**Calculated effective electron mass, band gap and effective hole mass for crystals that contain silicon**

Listed below are the effective electron mass, band gap and effective hole mass of 11 crystals that contain silicon. The values were calculated with GPAW 26.7.0 at the r2SCAN level. The values of the mean atomic mass are derived from the composition alone and are not results of the calculations.

```
crystal    structure  electron mass (mₑ)  band gap (eV)  hole mass (mₑ)  mean atomic mass (u)
Zn2SiSnN4         Pc                 0.2          2.007            0.92                 41.70
ZnSiN2           R3m                 0.3          1.191            0.69                 30.37
SiGeSn2O8       Pmmn                 0.3          2.482            1.44                 38.84
SiGe3O8         Cmmm                 0.3          3.063            1.30                 31.16
NaLaSi2O6     P4/mmm                 0.4          4.108            1.17                 31.41
Hf2SiGeO8       Imm2                 0.5          3.128            1.72                 48.81
HfSiO4          P321                 0.7          5.114            1.53                 45.10
Si3Ge2O10       Imm2                 0.7          5.486            2.07                 25.97
BaSi6N8         Imm2                 1.1          3.792            1.70                 27.86
ZrSi3C4         P3m1                 1.2          0.910            2.09                 27.94
Hf2TiSiO8      I-4m2                 1.7          4.223            5.50                 46.74
```

- The upper end of the effective electron mass range is occupied by Hf2TiSiO8 (1.7 mₑ) and the lower end by Zn2SiSnN4 (0.2 mₑ).
- Crystals with a larger effective electron mass tend to show a larger effective hole mass as well.
- This tendency is not followed by NaLaSi2O6 and SiGeSn2O8. Although the effective electron mass of NaLaSi2O6 is larger (0.4 mₑ against 0.3 mₑ), its effective hole mass of 1.17 mₑ is smaller than the 1.44 mₑ of SiGeSn2O8.